For 6 crystals that contain hafnium, we collect here the net spin moment per atom, volume per atom and density as obtained from PBE calculations carried out in VASP 6.6.1. The column for mean atomic mass is derived from the chemical formula rather than from the calculations. The calculations leave open whether all of these crystals can be made. Several exist, so far, only on paper.

| crystal | net moment per atom (μB) | mean atomic mass (u) | volume per atom (Å³) | density (g/cm³) |
|---|---|---|---|---|
| HfFeNi (Imma) | 0.509 | 98 | 13.93 | 11.646 |
| HfFeNi (P-4m2) | 0.497 | 98 | 13.94 | 11.632 |
| HfCoNiSi2 (I-4m2) | 0.146 | 70 | 13.53 | 8.650 |
| HfTi2PbO6 (R32) | 0.161 | 58 | 12.09 | 7.929 |
| Sr2HfRuO6 (P4/mmm) | 0.199 | 55 | 13.36 | 6.846 |
| SrHfFe2O6 (R3) | 0.000 | 47 | 12.09 | 6.508 |

In terms of density, the table spans from SrHfFe2O6, at 6.508 g/cm³, up to HfFeNi (Imma), at 11.646 g/cm³. A higher density generally goes along with a higher mean atomic mass in this set. Averaged over the 3 crystals that contain oxygen, the density is 7.094 g/cm³, while the remaining crystals average 10.643 g/cm³.